Calculated minimum optical phonon frequency and maximum zone-centre phonon frequency without LO shift for crystals that contain phosphorus

For 13 crystals that contain phosphorus, we compute the minimum optical phonon frequency and maximum zone-centre phonon frequency without LO shift with PET-OMat-S, using UPET 0.3.1, and collect the results in the table below.

| crystal | min. optical phonon at Γ (cm⁻¹) | max. phonon at Γ, no LO shift (cm⁻¹) |
|---|---|---|
| NbVAsP (Imm2) | 175.0 | 365.44 |
| CoAsP (P2_1) | 116.1 | 407.86 |
| ZnSiAsP (R3m) | 77.7 | 418.37 |
| Fe2PI (P-6m2) | 77.1 | 317.96 |
| CrFeNi2P2 (P-62m) | 75.8 | 429.85 |
| Cu3AsP (Pmm2) | 75.6 | 343.37 |
| Mn2PtRuP2 (Pmn2_1) | 65.0 | 440.83 |
| Ga4InP5 (R3m) | 46.9 | 371.97 |
| Ca3BiP (Pm-3m) | 31.0 | 344.16 |
| Ni2AsP (Amm2) | -44.3 | 337.95 |
| GaIn4As4P (I4mm) | -60.0 | 229.40 |
| ScGaP (P-62m) | -85.2 | 262.45 |
| In2BSbP2 (I4mm) | -137.5 | 987.41 |

The highest minimum optical phonon frequency we find is that of NbVAsP, 175.0 cm⁻¹, and the lowest minimum optical phonon frequency is that of In2BSbP2, -137.5 cm⁻¹. For this set of crystals, knowing the minimum optical phonon frequency tells us little about the maximum zone-centre phonon frequency without LO shift.

A minus sign in front of a phonon frequency in this table marks an imaginary frequency, and this means the structure is not stable in this form.